### Films with (110) faces that contain silver: density of states near the Fermi level, mean nearest-neighbour distance and surface energy

This entry lists 12 films with (110) faces that contain silver together with their density of states near the Fermi level, mean nearest-neighbour distance and surface energy, which I obtained from PBEsol calculations in Quantum ESPRESSO 7.5.

```
crystal        crystal structure   film  DOS within 0.2 eV of the Fermi level (states/eV per atom)  mean nearest-neighbour distance (Å)  surface energy (J/m²)
TiCu2AgW(110)               I4mm  3.8 Å                                                      1.174                                 2.53                  1.906
CoCuAg2(110)                P4mm  7.7 Å                                                      0.766                                 2.48                  1.382
ZrAg(110)                 P4/nmm  9.7 Å                                                      0.826                                 2.84                  1.656
LiCdAg2(110)              P4/mmm  9.1 Å                                                      0.388                                 2.75                  0.774
LiAg2Sn(110)             Heusler  9.3 Å                                                      0.284                                 2.78                  0.733
Li2AgPb(110)               F-43m  7.0 Å                                                      0.438                                 2.74                  0.737
Ti2CuAg(110)                P4mm  6.7 Å                                                      1.137                                 2.61                  1.949
ScAlAg2(110)             Heusler  6.9 Å                                                      0.583                                 2.77                  1.343
TiAg(110)                 P4/nmm  6.1 Å                                                      1.253                                 2.77                  1.838
Al2CoAg(110)              P4/mmm  6.0 Å                                                      0.696                                 2.52                  1.665
ScAg(110)              CsCl type  7.2 Å                                                      1.199                                 2.86                  1.317
Co2AgIr(110)                Pmmm  4.3 Å                                                      1.130                                 2.49                  1.921
```

In this set the density of states near the Fermi level is lowest for LiAg2Sn(110) (0.284 states/eV per atom) and highest for TiAg(110) (1.253 states/eV per atom). On the whole, the surface energy is higher where the density of states near the Fermi level is higher. ScAg(110) does not fit this: its density of states near the Fermi level is higher than that of Al2CoAg(110) (1.199 states/eV per atom against 0.696 states/eV per atom), yet its surface energy is lower (1.317 J/m² against 1.665 J/m²). Another case that does not fit is TiAg(110) compared with Ti2CuAg(110). The density of states near the Fermi level of TiAg(110) is higher (1.253 states/eV per atom for TiAg(110), 1.137 states/eV per atom for Ti2CuAg(110)), while its surface energy is lower (1.838 J/m² for TiAg(110), 1.949 J/m² for Ti2CuAg(110)).